# Crystals that contain iodine: density, elastic constant C11 and elastic constant C33

The table lists the density, elastic constant C11 and elastic constant C33 of 12 crystals that contain iodine, calculated with SevenNet-l3i5 in SevenNet.

| crystal | structure | density (g/cm³) | C11 (GPa) | C33 (GPa) |
|---|---|---|---|---|
| ScCu2IN2 | I-4m2 | 6.2 | 173 | 161 |
| GaCu2IN2 | I-4m2 | 6.9 | 158 | 140 |
| Mg2SnPI3 | P4/mmm | 4.6 | 94 | 101 |
| SrZrI2 | P-3m1 | 6.0 | 69 | 72 |
| Mg2PI | R3m | 2.9 | 60 | 34 |
| BaSrIN | R3m | 5.0 | 59 | 71 |
| CuI | wurtzite | 5.7 | 59 | 71 |
| CsPbIF2 | P4/mmm | 5.1 | 51 | 46 |
| Cs2GeSnI6 | P4/m | 4.4 | 18 | 35 |
| KTlI2 | P-3m1 | 4.5 | 15 | 20 |
| Cs2HfI3Br3 | R3m | 4.5 | 12 | 14 |
| Cs2RbI3 | I4/mmm | 3.5 | 11 | 19 |

The highest elastic constant C33 in the table belongs to ScCu2IN2, at 161 GPa, and the lowest elastic constant C33 to Cs2HfI3Br3, at 14 GPa. On the whole, the elastic constant C33 and the elastic constant C11 rise together, with a higher elastic constant C33 mostly matching a higher elastic constant C11. The tendency does not hold for CsPbIF2 and Mg2PI. Although CsPbIF2 has a higher elastic constant C33, 46 GPa compared with 34 GPa, its elastic constant C11 of 51 GPa is lower than the 60 GPa of Mg2PI. For the 3 crystals that contain copper, the mean elastic constant C33 is 124 GPa. The remaining crystals average 46 GPa.

Calculations such as these cannot show whether every crystal in the set can be made. Some are known only on paper.